Table of maximum zone-centre phonon frequency without LO shift and shear modulus for crystals of three elements

Calculations with PBE in SIESTA 5.4.2 provided the maximum zone-centre phonon frequency without LO shift and shear modulus of the 12 crystals of three elements in the table.

\begin{tabular}{lrr}
\hline
crystal & max. phonon at Γ, no LO shift (cm⁻¹) & shear modulus (GPa) \\
\hline
Na6ZnCd2 (C2/m) & 173 & 6.4 \\
HfPtGe (half-Heusler) & 191 & 58.6 \\
ZnCuSe2 (R3m) & 203 & 16.4 \\
Na6ZnGa2 (R-3m) & 229 & 7.1 \\
Zn3Te2Se (P6\_3mc) & 238 & 22.4 \\
LiAg3Cl4 (C2/m) & 239 & 9.1 \\
YPd3Ge (P4mm) & 280 & 37.5 \\
AlRu2Mo (Heusler) & 309 & 84.7 \\
ZrTaCl6 (Fm-3m) & 386 & 26.2 \\
ReMoP2 (P-3m1) & 439 & 122.6 \\
HfNF (half-Heusler) & 532 & 93.2 \\
TaNbN2 (P-6) & 668 & 175.2 \\
\hline
\end{tabular}

With some exceptions, the crystals with a higher maximum zone-centre phonon frequency without LO shift are also those with a higher shear modulus. Although the maximum zone-centre phonon frequency without LO shift of LiAg3Cl4 (239 cm⁻¹) is higher than that of HfPtGe (191 cm⁻¹), the shear modulus of LiAg3Cl4 (9.1 GPa) is lower than that of HfPtGe (58.6 GPa).

A mean shear modulus of 13.1 GPa is found for the 4 crystals that contain zinc, and one of 75.9 GPa for the rest. The highest shear modulus in the table is found for TaNbN2, with 175.2 GPa. The lowest shear modulus is that of Na6ZnCd2, with 6.4 GPa.